Table of lattice parameter a, density and band gap for crystals of space group R3m that contain nitrogen

For each of 9 crystals of space group R3m that contain nitrogen, the lattice parameter a, density and band gap were calculated with WC in GPAW and entered in the table below.

```
crystal   a (Å)  density (g/cm³)  band gap (eV)
AlGaPN   3.4713             3.83          0.000
NaSiNO   3.5914             2.07          0.000
NaGeNO   3.7205             2.95          0.345
InBN2    3.0484             6.14          0.840
ScBN2    2.9724             3.56          2.472
GaBN2    2.9097             5.10          2.655
NaSeCN   4.2244             2.44          3.169
NaCSN    4.0716             1.70          3.728
NaCNO    3.6376             1.87          4.534
```

On the whole, the density is lower where the lattice parameter a is larger. The tendency fails for NaGeNO relative to NaSiNO: the lattice parameter a is larger for NaGeNO (3.7205 Å, as against 3.5914 Å), whereas the density is higher (2.95 g/cm³, as against 2.07 g/cm³). Averaged over the 3 crystals that contain boron, the lattice parameter a is 2.9768 Å, against 3.7861 Å for the others. The largest lattice parameter a belongs to NaSeCN (4.2244 Å) and the smallest to GaBN2 (2.9097 Å). Substituting one element down its group changes the lattice parameter a irregularly: NaCNO 3.6376 Å, NaSiNO 3.5914 Å, NaGeNO 3.7205 Å.